**Data set of crystals of space group Pm-3m that contain tellurium with bulk modulus, elastic constant C11 and lattice parameter a**

The data set covers 7 crystals of space group Pm-3m that contain tellurium. For each of them it gives the bulk modulus, elastic constant C11 and lattice parameter a, calculated with PET-OMat-S using UPET.

```
crystal   bulk modulus (GPa)  C11 (GPa)  a (Å)
Sr4TeSe3                  39      87.23   6.42
CdSn3Te4                  40      94.60   6.34
Cd4Te3S                   49      89.64   6.00
Ag3SbTe4                  56     104.79   5.98
Cu3SbTe4                  65     131.32   5.75
Zn4TeSe3                  52      97.26   5.50
K3TeF                     20      39.89   5.33
```

As a tendency, elastic constant C11 and bulk modulus rise together. Entries with a higher elastic constant C11 generally show a higher bulk modulus. For CdSn3Te4 and Cd4Te3S the tendency is reversed: elastic constant C11 94.60 GPa against 89.64 GPa, bulk modulus 40 GPa against 49 GPa, so CdSn3Te4 has the higher elastic constant C11 but the lower bulk modulus. The highest elastic constant C11 in the table belongs to Cu3SbTe4, at 131.32 GPa, and the lowest to K3TeF, at 39.89 GPa.